For 19 crystals of space group P6/mmm that contain cobalt we compute the maximum zone-centre phonon frequency without LO shift, elastic constant C33, formation energy and Debye temperature with MACE-MPA-0 in MACE. The table gives the values.

| crystal | max. phonon at Γ, no LO shift (cm⁻¹) | C33 (GPa) | formation energy (eV/atom) | elastic Debye temperature (K) |
|---|---|---|---|---|
| BaLi9Co2 | 338 | 18.71 | 0.2533 | 262.92 |
| NbCo6Si6 | 433 | 409.95 | -0.4996 | 583.61 |
| CoAgRu2 | 309 | 206.05 | 1.1459 | 299.12 |
| KGa9Co2 | 301 | 81.78 | -0.2421 | 280.51 |
| VCo6Si6 | 454 | 402.38 | -0.4567 | 579.88 |
| HfCo3C2 | 644 | 469.94 | -0.1650 | 610.82 |
| GaCo3Ge2 | 307 | 324.36 | -0.2723 | 454.45 |
| CdCo | 231 | 168.71 | 0.3170 | 252.24 |
| KMg9Co2 | 284 | 22.20 | 0.1136 | 273.36 |
| CdCo6Ge6 | 311 | 351.65 | -0.1012 | 366.52 |
| HfCo3P2 | 364 | 423.78 | -0.7377 | 475.69 |
| MgCo6Si6 | 441 | 435.41 | -0.4249 | 573.34 |
| CoCu2Ag | 310 | 134.38 | 0.5426 | 282.99 |
| KAl9Co2 | 399 | 127.08 | -0.2868 | 478.78 |
| NbCo6Ge6 | 322 | 368.74 | -0.2238 | 422.83 |
| MgCo6Sn6 | 232 | 266.07 | -0.0504 | 306.47 |
| ScCo5 | 302 | 304.79 | -0.1061 | 433.67 |
| TaCo6Ge6 | 339 | 396.90 | -0.1921 | 413.31 |
| ZrCo6Si6 | 418 | 463.65 | -0.5763 | 583.98 |

Among the crystals, HfCo3C2 reaches the highest Debye temperature with 610.82 K, while CdCo shows the lowest Debye temperature with 252.24 K. Sorting by elastic constant C33, we find that the Debye temperature mostly rises along with it. A comparison of CdCo6Ge6 and KAl9Co2 runs against this tendency. CdCo6Ge6 has the higher elastic constant C33 of the two (351.65 GPa against 127.08 GPa), while its Debye temperature (366.52 K) is lower than that of KAl9Co2 (478.78 K). The 4 crystals that contain silicon have a mean Debye temperature of 580.20 K, and the others have one of 374.25 K.